Here are density and mean nearest-neighbour distance for 10 crystals of space group Amm2. The calculations used SevenNet-0 and were carried out in SevenNet. The mean atomic mass is not a result of the calculations. It follows from the formula.

| crystal | mean atomic mass (u) | density (g/cm³) | mean nearest-neighbour distance (Å) |
|---|---|---|---|
| In4SbAs2P | 95.2 | 5.20 | 2.650 |
| Fe5Co2Pd2Pt | 80.5 | 10.19 | 2.499 |
| TaNbVN3 | 61.1 | 9.70 | 2.184 |
| K2TiWO6 | 40.6 | 5.24 | 2.036 |
| ScCuSn2O6 | 44.2 | 5.44 | 2.014 |
| ZrWO5 | 50.7 | 5.64 | 1.937 |
| Zr2HfSiO8 | 43.1 | 6.30 | 1.932 |
| NbGeO3 | 42.7 | 5.08 | 1.931 |
| VWO5 | 45.0 | 5.63 | 1.900 |
| KB2C6 | 14.8 | 1.74 | 1.612 |

The mean atomic masses mostly follow the mean nearest-neighbour distances. A crystal with a larger mean nearest-neighbour distance usually has a higher mean atomic mass. K2TiWO6 and VWO5 run against this tendency. The mean nearest-neighbour distance of K2TiWO6 is larger, at 2.036 Å against 1.900 Å. Yet its mean atomic mass is lower, at 40.6 u against 45.0 u. The mean nearest-neighbour distance ranges from 1.612 Å for KB2C6 to 2.650 Å for In4SbAs2P.